Calculations with PBE in CP2K 2026.2 gave the mean nearest-neighbour distance and minimum direct gap of 9 crystals that contain indium, which are listed in the table. Unlike the other columns, the mean atomic mass came directly from the formula of each crystal.

| crystal | mean nearest-neighbour distance (Å) | mean atomic mass (u) | minimum direct gap (eV) |
|---|---|---|---|
| CsInWMoO8 (P3m1) | 1.9365 | 55 | 4.07 |
| Li2ScInO4 (I-4m2) | 2.1487 | 30 | 3.02 |
| Lu2GaInO6 (R3) | 2.0965 | 63 | 2.44 |
| Sc2InN3 (Immm) | 2.2450 | 41 | 1.62 |
| Y2ScInN4 (R3m) | 2.3617 | 49 | 1.52 |
| ScAl2In2N5 (R3m) | 2.0090 | 40 | 1.19 |
| In4Br3Cl (Cmmm) | 3.4138 | 92 | 1.13 |
| Y3Sc2InN6 (P2/m) | 2.3419 | 46 | 0.59 |
| KSrIn3P4 (P-43m) | 2.7970 | 66 | 0.30 |

Where the mean nearest-neighbour distance was larger, the minimum direct gap was mostly smaller. An example that did not follow was Li2ScInO4 against ScAl2In2N5. The mean nearest-neighbour distance was 2.1487 Å for Li2ScInO4 and 2.0090 Å for ScAl2In2N5, yet the minimum direct gap of Li2ScInO4 (3.02 eV) was larger than that of ScAl2In2N5 (1.19 eV).

These calculations did not show whether all of these crystals can be made, and some of them exist only on paper.